For each of 11 crystals of three elements, the table gives minimum optical phonon frequency, density, maximum zone-centre phonon frequency without LO shift and volume per atom. Values are results of PET-MAD-S 1.6 calculations carried out with UPET 0.3.1.

```
crystal	min. optical phonon at Γ (cm⁻¹)	density (g/cm³)	max. phonon at Γ, no LO shift (cm⁻¹)	volume per atom (Å³)
MoS2O9 (P4/mmm)	-593.05	3.797	838.92	11.082
Ge7Se5S2 (C2/m)	-105.45	5.238	205.57	21.904
GeSn5Se6 (C2/m)	-79.33	5.925	145.34	26.624
Ba3Zr2Te7 (I4/mmm)	-37.90	5.454	181.43	37.741
InAg2Sn (P3m1)	-27.77	8.582	152.17	21.733
ZnSiBi2 (P3m1)	36.57	6.828	332.15	31.096
BaSn2Sb2 (P-3m1)	46.26	5.783	133.99	35.504
Hf5C2N3 (R-3m)	72.33	13.255	604.78	12.008
Zn2CdO3 (Imm2)	79.63	6.159	542.80	13.085
TaNb4N5 (I4/m)	92.08	9.521	564.82	10.858
HfNb3Si8 (C222)	114.23	6.355	398.46	14.848
```

There is a tendency for the volume per atom to be smaller in crystals whose maximum zone-centre phonon frequency without LO shift is higher, with some exceptions. The tendency does not hold for ZnSiBi2 compared with InAg2Sn. With a higher maximum zone-centre phonon frequency without LO shift (332.15 cm⁻¹, against 152.17 cm⁻¹ for InAg2Sn), ZnSiBi2 has a larger volume per atom, 31.096 Å³ against 21.733 Å³. For the 3 crystals in the table that contain tin, the maximum zone-centre phonon frequency without LO shift averages 143.83 cm⁻¹. The remaining crystals average 458.62 cm⁻¹.

A negative value in this table stands for an imaginary phonon frequency and means that the structure is unstable in this form.